Calculated elastic constant C12 and minimum direct gap of crystals with the rock-salt structure

This table summarises the elastic constant C12 and minimum direct gap of 6 crystals with the rock-salt structure. Each value comes from an r2SCAN+D3(BJ) calculation run in VASP 6.6.1.

| crystal | C12 (GPa) | minimum direct gap (eV) |
|---|---|---|
| CaO | 57.5 | 4.6 |
| MgO | 95.0 | 5.9 |
| SrTe | 10.4 | 2.9 |
| SrSe | 14.7 | 3.2 |
| SrS | 18.1 | 3.4 |
| SrO | 47.6 | 3.8 |

Of the crystals listed, MgO has the highest elastic constant C12 (95.0 GPa) and SrTe the lowest (10.4 GPa). Ordering the crystals by elastic constant C12 gives exactly the same sequence as ordering them by minimum direct gap, without exception.